For 13 point defects in crystals that contain lanthanum we have calculated the outward shift of the neighbours, defect formation energy, density of states near the Fermi level and maximum shift of a host atom with r2SCAN, using VASP 6.6.1, and the results are collected in the following table.

\begin{tabular}{lrrrrrr}
\hline
crystal & crystal structure & defect & mean outward shift of neighbours (Å) & defect formation energy (eV) & DOS within 0.4 eV of the Fermi level (states/eV per atom) & max. shift of a host atom (Å) \\
\hline
LaAl3Pd2 & P6/mmm & Pd-on-Al antisite, cell of 36 atoms & 0.021 & 0.07 & 0.5 & 0.129 \\
La3InN & Pm-3m & N vacancy, cell of 39 atoms & 0.121 & 4.24 & 0.6 & 0.121 \\
LaB6 & Pm-3m & B vacancy, cell of 27 atoms & -0.010 & 2.83 & 0.2 & 0.029 \\
LaTlHg2 & Heusler & La-on-Hg antisite, cell of 32 atoms & 0.145 & 0.86 & 0.5 & 0.223 \\
LaOs4As12 & Im-3 & As vacancy, cell of 33 atoms & 0.137 & 3.06 & 0.2 & 0.227 \\
LaRhSi3 & I4mm & Rh vacancy, cell of 24 atoms & -0.023 & 3.71 & 0.3 & 0.294 \\
LaAl2Ru2B & P4/mmm & B vacancy, cell of 23 atoms & 0.087 & 1.93 & 0.5 & 0.128 \\
LaRh3B2 & P6/mmm & La vacancy, cell of 35 atoms & -0.038 & 2.63 & 0.4 & 0.505 \\
LaFeSi & P4/nmm & La vacancy, cell of 23 atoms & -0.014 & 3.09 & 0.8 & 0.053 \\
LaSe & rock salt & Se vacancy, cell of 31 atoms & 0.015 & 4.96 & 0.6 & 0.015 \\
Ca3LaSi8 & P-4m2 & Si vacancy (site 1 of 4), cell of 23 atoms & -0.071 & 0.58 & 0.3 & 0.110 \\
LaIrSi3 & I4mm & Ir vacancy, cell of 24 atoms & -0.018 & 4.03 & 0.3 & 0.254 \\
LaIn3 & Cu3Au type & In vacancy, cell of 31 atoms & -0.021 & 0.67 & 0.5 & 0.039 \\
\hline
\end{tabular}

For the crystals at hand, the density of states near the Fermi level does not follow the defect formation energy in any recognisable way. The highest defect formation energy in the table belongs to the Se vacancy in LaSe (4.96 eV), the lowest to the Pd-on-Al antisite in LaAl3Pd2 (0.07 eV). Here the defects carry no charge, and atoms added or removed are exchanged with the pure elements.